# Crystals that contain mercury: calculated formation energy, effective electron mass and mean nearest-neighbour distance

The following values of formation energy, effective electron mass and mean nearest-neighbour distance were obtained from PBE+D3(BJ) calculations in VASP 6.6.1 for 8 crystals that contain mercury.

\begin{tabular}{lrrrr}
\hline
crystal & structure & formation energy (eV/atom) & electron mass (mₑ) & mean nearest-neighbour distance (Å) \\
\hline
MgHgCl4 & P-4m2 & -1.255 & 0.6 & 2.447 \\
CaMg2HgO4 & R3m & -2.170 & 0.4 & 2.229 \\
MgHgI4 & P2\_1/m & -0.916 & 0.3 & 2.771 \\
CdHgCl4 & P-4m2 & -0.875 & 0.3 & 2.537 \\
HgSiO3 & C2/m & -1.646 & 0.3 & 1.769 \\
CdHg3I2Br6 & Pmm2 & -0.698 & 0.2 & 2.689 \\
HgSbS3 & P-1 & -0.066 & 0.2 & 2.393 \\
MgZn2HgTe4 & P-4m2 & -0.396 & 0.1 & 2.689 \\
\hline
\end{tabular}

In most cases, the crystals with a larger effective electron mass are those with a lower formation energy. An exception is found in MgHgCl4 and CaMg2HgO4: although the effective electron mass of MgHgCl4 is larger (0.6 mₑ against 0.4 mₑ), its formation energy is higher than that of CaMg2HgO4 (−1.255 eV/atom against −2.170 eV/atom). The effective electron mass ranges from 0.1 mₑ for MgZn2HgTe4 to 0.6 mₑ for MgHgCl4.